Crystals of three elements compared by shear modulus and effective hole mass

Here we collect 15 crystals of three elements and list their shear modulus and effective hole mass. All values were calculated with PBEsol, using the unnamed plane-wave code.

| crystal | structure | shear modulus (GPa) | hole mass (mₑ) |
|---|---|---|---|
| Na7Ag2P3 | C2/m | 7 | 1.1 |
| Cu3AgBr4 | P-43m | 9 | 0.4 |
| Cs4BrCl3 | Im-3m | 10 | 1.1 |
| CaMgSe2 | C2/m | 12 | 0.4 |
| RbInS2 | I4/mcm | 14 | 0.7 |
| Zn2Cd3Te5 | R3m | 17 | 0.2 |
| ZnAu2O4 | I4_1/amd | 26 | 1.7 |
| Al6As5P | P3m1 | 39 | 0.3 |
| CaMgO4 | P2_1/c | 42 | 2.0 |
| ScTaO4 | Pnc2 | 74 | 2.5 |
| GaBP2 | Ima2 | 80 | 0.3 |
| TiNiSi | half-Heusler | 101 | 1.1 |
| Al5B3N8 | Pm | 133 | 0.9 |
| ZnSiO3 | R3c | 146 | 2.0 |
| RuOsP4 | P2_1/c | 156 | 0.4 |

For this set of crystals, shear modulus and effective hole mass appear to be unrelated. If we sort the table by shear modulus, RuOsP4 comes out on top with 156 GPa and Na7Ag2P3 at the bottom with 7 GPa.